For 13 crystals of space group R3 that contain germanium, the volume per atom and band gap were obtained from PBE calculations carried out in the unnamed plane-wave code, and the results are compiled below. The mean atomic mass is not a calculated result but follows directly from the chemical formula.

```
crystal        mean atomic mass (u)  volume per atom (Å³)  band gap (eV)
Pt4SiGe3                     128.29                16.328           0.00
Co3PdSi3Ge                    55.01                12.135           0.00
Pd4SiGe3                      83.96                15.794           0.00
MgTiGeSnO6                    35.95                12.138           1.23
Cu4SiGeSn2O12                 39.22                10.432           0.00
Si7Ge                         33.65                18.811           0.00
MgZnGe2O6                     33.09                10.215           2.75
Co4Si3Ge                      49.08                11.258           0.00
SiGe7                         67.06                21.462           0.00
Ti2ZnGeO6                     32.97                11.373           1.58
Mg2SiGeO6                     24.53                 9.567           4.42
Ni4SiGe3                      60.09                12.844           0.00
Hf3Ge3N8                      61.82                13.677           1.13
```

- The upper end of the volume per atom range is occupied by SiGe7 (21.462 Å³) and the lower end by Mg2SiGeO6 (9.567 Å³).
- Crystals with a higher mean atomic mass tend to show a larger volume per atom as well.
- An exception is provided by Co3PdSi3Ge and Si7Ge: Co3PdSi3Ge has the higher mean atomic mass (55.01 u against 33.65 u), yet its volume per atom is smaller (12.135 Å³ against 18.811 Å³).
- For the series Ni4SiGe3 12.844 Å³, Pd4SiGe3 15.794 Å³, Pt4SiGe3 16.328 Å³, obtained by moving one element down its group, each step is accompanied by an increase in volume per atom.

With PBE, band gaps are generally underestimated relative to measurement. The volumes calculated with PBE are expected to be somewhat larger than in experiment, which makes the densities slightly too low.